Calculated maximum zone-centre phonon frequency without LO shift and formation energy for 11 crystals that contain magnesium (AM05, SIESTA 5.4.2).

| crystal | structure | max. phonon at Γ, no LO shift (cm⁻¹) | formation energy (eV/atom) |
|---|---|---|---|
| MgHg2Te3 | P3m1 | 245.26 | −0.391 |
| YMg | CsCl type | 236.83 | −0.098 |
| MgCd3Te2Se2 | P3m1 | 248.85 | −0.584 |
| Mg2SiSnO6 | Cm | 931.07 | −2.242 |
| Mg2Zn3Se5 | R3m | 327.92 | −0.815 |
| LaMg | CsCl type | 210.45 | −0.100 |
| MgHfTiPbO6 | F-43m | 871.99 | −2.537 |
| MgCuO2 | P-6m2 | 525.53 | −1.535 |
| MgBi2O6 | C2/m | 593.21 | −0.959 |
| Mg3Te2Se | P-3m1 | 291.27 | −0.954 |
| MgPbSeS | R3m | 232.79 | −0.926 |

Most crystals with a higher formation energy have a lower maximum zone-centre phonon frequency without LO shift, but the trend is not strict. MgHg2Te3 goes against this: its formation energy is higher than that of MgPbSeS (−0.391 eV/atom against −0.926 eV/atom), yet its maximum zone-centre phonon frequency without LO shift of 245.26 cm⁻¹ is higher than the 232.79 cm⁻¹ of MgPbSeS.